The table lists the net spin moments per atom of 9 crystals that contain arsenic, calculated with PBEsol in PySCF 2.15.1. The mean atomic mass was not a result of the calculations but followed from the chemical formula.

| crystal | structure | mean atomic mass (u) | net moment per atom (μB) |
|---|---|---|---|
| GdAs | NiAs type | 116 | 3.521 |
| GdAs | P6_3/mmc | 116 | 3.511 |
| GdAs | rock salt | 116 | 3.506 |
| HoAs | rock salt | 120 | 1.991 |
| EuZn2AsP | P3m1 | 78 | 1.399 |
| Mn2SbAs | P-6m2 | 77 | 1.396 |
| MnAs | NiAs type | 65 | 1.305 |
| LiLaVAs2 | Pmmm | 69 | 0.436 |
| Mn2Cu2AsP | P4mm | 57 | 0.004 |

Across the table, the net spin moment per atom and the mean atomic mass mostly increased together. The comparison of GdAs (NiAs type) with HoAs ran counter to this: a net spin moment per atom of 3.521 μB against 1.991 μB came with a mean atomic mass of 116 u against 120 u, so the mean atomic mass of GdAs (NiAs type) was lower. Of the crystals listed, GdAs (NiAs type) had the largest net spin moment per atom (3.521 μB) and Mn2Cu2AsP the smallest (0.004 μB).